For 10 films that contain zinc, the ionisation energy and minimum direct gap were calculated with revPBE using GPAW 26.7.0. The results are tabulated below. The calculations used structures relaxed beforehand with PBEsol.

| crystal | crystal structure | film | ionisation energy (eV) | minimum direct gap (eV) |
|---|---|---|---|---|
| MgZn2CdS4(11-20) | P3m1 | 3.9 Å | 6.25 | 3.19 |
| CdZnS2(11-20) | P3m1 | 7.9 Å | 6.10 | 2.30 |
| Zn4SeS3(11-20) | P3m1 | 3.8 Å | 6.00 | 3.31 |
| MgZnHgS3(11-20) | P3m1 | 6.0 Å | 5.85 | 2.09 |
| ZnHgS2(11-20) | P3m1 | 7.9 Å | 5.82 | 1.69 |
| Zn2PI(11-20) | R3m | 4.0 Å | 5.69 | 3.01 |
| MgZnO2(11-20) | P3m1 | 9.8 Å | 5.62 | 2.16 |
| ZnHgSe2(11-20) | P3m1 | 6.2 Å | 5.57 | 1.64 |
| MgZnCdTe3(10-10) | P6_3mc | 3.9 Å | 5.22 | 2.29 |
| Mg2ZnS3(11-20) | P-3m1 | 9.1 Å | 4.90 | 1.16 |

Where the ionisation energy was higher, the minimum direct gap was usually larger too. ZnHgS2(11-20) and MgZnCdTe3(10-10) went against this tendency. ZnHgS2(11-20) had the higher ionisation energy (5.82 eV against 5.22 eV), yet its minimum direct gap (1.69 eV) was smaller than that of MgZnCdTe3(10-10) (2.29 eV).